Computed maximum zone-centre phonon frequency without LO shift, bulk modulus and elastic constant C44 for crystals that contain arsenic

I calculated the maximum zone-centre phonon frequency without LO shift, bulk modulus and elastic constant C44 of 13 crystals that contain arsenic with PET-OMat-S in UPET and list the results in the table below.

| crystal | max. phonon at Γ, no LO shift (cm⁻¹) | bulk modulus (GPa) | C44 (GPa) |
|---|---|---|---|
| GaB2SbAs2 (I-4m2) | 592.18 | 88 | 74.23 |
| Al5Sb3As2 (I-4m2) | 347.92 | 55 | 40.76 |
| AlGa4As2P3 (R3m) | 408.86 | 70 | 38.90 |
| GaCu4AsO8 (I-4m2) | 687.55 | 81 | 31.22 |
| Al5GaSb3As3 (P3m1) | 358.33 | 55 | 28.98 |
| GaIn4As3P2 (R3m) | 309.90 | 53 | 25.80 |
| Cu2AuAsS4 (P-42m) | 303.03 | 70 | 25.76 |
| Al4Ga4Sb5As3 (P3m1) | 347.56 | 50 | 25.49 |
| Mg6BiAs3 (R-3m) | 316.07 | 42 | 19.27 |
| AlIn5Sb3As3 (P3m1) | 327.76 | 42 | 19.03 |
| CdGeAsN (P3m1) | 657.06 | 66 | 18.37 |
| KEuNi2As2 (P-3m1) | 249.14 | 49 | 17.90 |
| Sr4As3 (I-43d) | 143.68 | 34 | 12.01 |

Of all entries, GaB2SbAs2 has the highest elastic constant C44 (74.23 GPa) and Sr4As3 the lowest (12.01 GPa). In general, the bulk modulus is higher where the elastic constant C44 is higher, although the trend is not strict. Compare Al5Sb3As2 and Cu2AuAsS4. The elastic constant C44 of Al5Sb3As2 is higher (40.76 GPa against 25.76 GPa), but its bulk modulus is lower (55 GPa against 70 GPa), contrary to the tendency. The 6 crystals that contain gallium have a mean elastic constant C44 of 37.44 GPa, against 21.87 GPa for the rest.